Elastic constant C33, mean nearest-neighbour distance, Young's modulus and elastic constant C11 across a set of crystals that contain aluminium

Using VASP at the PBE level, we computed the elastic constant C33, mean nearest-neighbour distance, Young's modulus and elastic constant C11 of 18 crystals that contain aluminium. The table collects these results.

```
crystal             C33 (GPa)  mean nearest-neighbour distance (Å)  Young's modulus (GPa)  C11 (GPa)
AlGaAg2S4 (I-4)            76                                 2.36                     57      83.06
AlGa2SbAs2 (P3m1)         116                                 2.52                     85     105.43
AlAuS2 (P6_3/mmc)         314                                 2.34                     83     105.47
Al4GaSb2As3 (R3m)         118                                 2.53                     87     109.32
Al3Ga2SbAs4 (R3m)         122                                 2.50                     89     112.35
AlIn5P6 (P3m1)            123                                 2.52                     85     113.86
AlCuSeS (R3m)              33                                 2.29                     58     124.69
Al2GaInP4 (R3m)           151                                 2.40                    108     138.73
Al4GaP5 (I-4m2)           125                                 2.38                    120     154.55
Al5Ni2Cu3 (P4/mmm)        161                                 2.54                    149     170.00
Al3AsN2 (P3m1)            252                                 2.00                    124     174.21
YAlN2 (P-6m2)             267                                 2.17                    135     188.55
Zn2AlNi3 (P4/mmm)         157                                 2.50                    132     196.28
La2AlBiO6 (R-3)           189                                 2.08                    117     230.74
TaAl3 (I4/mmm)            276                                 2.73                    247     248.75
Al2InN3 (P3m1)            366                                 1.93                    218     294.92
AlGaIn2O6 (R3)            231                                 1.98                    204     320.24
GaAlN2 (R-3m)             559                                 2.07                    396     513.85
```

- Of the crystals in the table, GaAlN2 has the highest Young's modulus, 396 GPa, and AlGaAg2S4 has the lowest, 57 GPa.
- Compare the Young's modulus with the elastic constant C11: where one is higher, the other is usually higher too.
- The tendency does not hold for Al5Ni2Cu3 and La2AlBiO6. The Young's modulus of Al5Ni2Cu3 is higher, 149 GPa against 117 GPa, but its elastic constant C11, 170.00 GPa, is lower than that of La2AlBiO6, 230.74 GPa.
- One more exception: the Young's modulus is higher for Al4GaSb2As3 (87 GPa) than for AlCuSeS (58 GPa), but the elastic constant C11 of Al4GaSb2As3, 109.32 GPa, is lower than the 124.69 GPa found for AlCuSeS.
- If we take only the 4 crystals that contain nitrogen, we find a mean Young's modulus of 218 GPa, compared with 116 GPa for all others.